All values below come from PET-OMat-S calculations in UPET and give the defect formation energy and outward shift of the neighbours of 13 point defects in crystals that contain indium.

```
crystal     crystal structure                                                defect  defect formation energy (eV)  mean outward shift of neighbours (Å)
GaInAsP                  P3m1                   Ga-on-In antisite, cell of 36 atoms                         −0.42                                 −0.13
LiIn2Ru               Heusler                          Ru vacancy, cell of 31 atoms                         −0.31                                 −0.02
InCo3SnS2                R-3m                    S-on-Sn antisite, cell of 28 atoms                          1.41                                 −0.03
ScGaInN3                 P3m1   N vacancy (next to 3 In and 3 Sc), cell of 23 atoms                          2.23                                  0.00
AlGa4InP6                P3m1      Al-on-P antisite (site 2 of 6), cell of 36 atoms                          2.42                                  0.09
AlGa3InSb5                R3m  Sb vacancy (next to 1 Al and 3 Ga), cell of 29 atoms                          2.63                                 −0.29
Ga3InN4                  P3m1             N vacancy (site 3 of 4), cell of 31 atoms                          2.73                                 −0.01
SrIn2P2              P6_3/mmc                   In-on-Sr antisite, cell of 30 atoms                          2.79                                 −0.03
Al5In3P8                   Cm      Al-on-P antisite (site 7 of 8), cell of 32 atoms                          3.46                                  0.15
ScInN2                 Pmc2_1                   In-on-Sc antisite, cell of 32 atoms                          3.55                                  0.07
Sc3InN4                P4/mmm            N vacancy (next to 6 Sc), cell of 31 atoms                          3.78                                  0.07
AlGaIn2O6                  R3                          Ga vacancy, cell of 39 atoms                          8.27                                  0.19
Sr2TaInO6                C2/m                          Sr vacancy, cell of 29 atoms                          8.51                                  0.28
```

Of all entries, the Ga-on-In antisite in GaInAsP shows the lowest defect formation energy, −0.42 eV, and the Sr vacancy in Sr2TaInO6 the highest defect formation energy, 8.51 eV. Across the table, defect formation energies and outward shifts of the neighbours mostly rise together. Not every pair follows the rule. The defect formation energy of the Sb vacancy in AlGa3InSb5 is higher than that of the Ru vacancy in LiIn2Ru, 2.63 eV against −0.31 eV, yet its outward shift of the neighbours, −0.29 Å, is smaller than that of the Ru vacancy in LiIn2Ru, −0.02 Å.

The defects are neutral. Their energies refer to atoms exchanged with the pure elements.